### A table of lattice parameter a and formation energy for crystals of space group P3m1 that contain bismuth

The table below lists the lattice parameter a and formation energy of 14 crystals of space group P3m1 that contain bismuth. All values were calculated with PBEsol using SIESTA.

```
crystal    a (Å)  formation energy (eV/atom)
In2Pd2Bi    4.64                      −0.305
Al3BiSbP    4.25                      −0.104
AgBiSe2     4.77                      −0.051
In2Au2Bi    4.67                      −0.045
AlBiAsP     4.05                      −0.011
MnRhBiAs    3.99                      −0.008
InNi3PdBi   4.38                       0.013
In2Ni2Bi    4.43                       0.027
Ga2InBi2P   4.37                       0.046
In2Ag2Bi    4.71                       0.070
InNi3AuBi   4.43                       0.084
InNi3AgBi   4.42                       0.131
In2Cu2Bi    4.46                       0.171
ZnSiBi2     4.47                       0.387
```

If we compare the formation energy with the lattice parameter a, no clear pattern appears in this set of crystals.